# Crystals that contain nitrogen: calculated transverse speed of sound, volume per atom, bulk modulus and Poisson's ratio

This memo covers 11 crystals that contain nitrogen. Their transverse speed of sound, volume per atom, bulk modulus and Poisson's ratio come from PBEsol calculations run in the unnamed plane-wave code and are given in the table that follows.

```json
[
  {"crystal": "HfNbCN", "structure": "P4/mmm", "transverse speed of sound (km/s)": 4.2, "volume per atom (Å³)": 11.239, "bulk modulus (GPa)": 297.9, "Poisson's ratio": 0.236},
  {"crystal": "Zr2RuN3", "structure": "P-3m1", "transverse speed of sound (km/s)": 4.5, "volume per atom (Å³)": 10.871, "bulk modulus (GPa)": 294.6, "Poisson's ratio": 0.259},
  {"crystal": "Hf2TiVN4", "structure": "I4/mmm", "transverse speed of sound (km/s)": 4.1, "volume per atom (Å³)": 10.359, "bulk modulus (GPa)": 266.1, "Poisson's ratio": 0.238},
  {"crystal": "Hf2TiCN2", "structure": "P3m1", "transverse speed of sound (km/s)": 4.0, "volume per atom (Å³)": 11.012, "bulk modulus (GPa)": 264.7, "Poisson's ratio": 0.220},
  {"crystal": "ZrAlCN", "structure": "R3m", "transverse speed of sound (km/s)": 4.3, "volume per atom (Å³)": 10.831, "bulk modulus (GPa)": 224.8, "Poisson's ratio": 0.302},
  {"crystal": "Sc2GaN3", "structure": "Immm", "transverse speed of sound (km/s)": 4.9, "volume per atom (Å³)": 10.635, "bulk modulus (GPa)": 212.8, "Poisson's ratio": 0.249},
  {"crystal": "Ti3VAl2N2", "structure": "P3m1", "transverse speed of sound (km/s)": 5.3, "volume per atom (Å³)": 12.483, "bulk modulus (GPa)": 171.2, "Poisson's ratio": 0.199},
  {"crystal": "Ga2InN3", "structure": "Imm2", "transverse speed of sound (km/s)": 3.6, "volume per atom (Å³)": 12.613, "bulk modulus (GPa)": 167.8, "Poisson's ratio": 0.286},
  {"crystal": "Th2BrN2Cl", "structure": "P4mm", "transverse speed of sound (km/s)": 2.2, "volume per atom (Å³)": 19.687, "bulk modulus (GPa)": 76.2, "Poisson's ratio": 0.263},
  {"crystal": "Ca2AuN", "structure": "Cmcm", "transverse speed of sound (km/s)": 2.4, "volume per atom (Å³)": 19.123, "bulk modulus (GPa)": 66.2, "Poisson's ratio": 0.274},
  {"crystal": "AsNO", "structure": "I2_12_12_1", "transverse speed of sound (km/s)": 2.6, "volume per atom (Å³)": 14.949, "bulk modulus (GPa)": 39.9, "Poisson's ratio": 0.230}
]
```

The largest volume per atom in the table belongs to Th2BrN2Cl, and the smallest volume per atom belongs to Hf2TiVN4. The table shows an inverse tendency between volume per atom and bulk modulus. A larger volume per atom mostly comes with a lower bulk modulus. A counterexample: HfNbCN (volume per atom 11.239 Å³, bulk modulus 297.9 GPa) and Sc2GaN3 (volume per atom 10.635 Å³, bulk modulus 212.8 GPa). The volume per atom of HfNbCN is larger, yet its bulk modulus is higher. Splitting the table by whether the crystals contain hafnium gives a mean volume per atom of 10.870 Å³ for those 3 crystals and 13.899 Å³ for the rest.